### Elastic constant C33, elastic constant C13, Young's modulus and elastic constant C11 of crystals that contain cadmium

For 10 crystals that contain cadmium, we compute the elastic constant C33, elastic constant C13, Young's modulus and elastic constant C11 with PET-MAD-S 1.6, using UPET, and collect the results in the table below.

```
crystal,C33 (GPa),C13 (GPa),Young's modulus (GPa),C11 (GPa)
Mg3Zn4CdSe8 (P3m1),98.7,34,56.4,82.28
ZnCdSi (P-6m2),59.8,46,21.5,94.59
ZrCdN2 (R-3m),281.4,96,210.4,375.80
CdSiBi2 (P3m1),61.7,26,21.9,47.71
Mg4CdS5 (R3m),93.6,40,52.0,86.13
MgCdSe2 (P-4m2),59.3,41,45.8,75.43
CdBi2 (I4_122),45.9,23,28.5,30.57
Be2CdN2 (P-3m1),345.8,123,213.5,324.65
Be3Cd4Te6Se (R3m),95.5,29,50.8,70.10
CdHgS2 (P3m1),88.0,42,37.9,77.88
```

Most crystals follow one pattern here: the higher the elastic constant C11, the higher the elastic constant C13. Compared with MgCdSe2, Mg3Zn4CdSe8 goes against the trend. It has a higher elastic constant C11, 82.28 GPa instead of 75.43 GPa, and still its elastic constant C13 of 34 GPa is lower than the 41 GPa of MgCdSe2. The highest elastic constant C13 we find is that of Be2CdN2, 123 GPa, and the lowest elastic constant C13 is that of CdBi2, 23 GPa.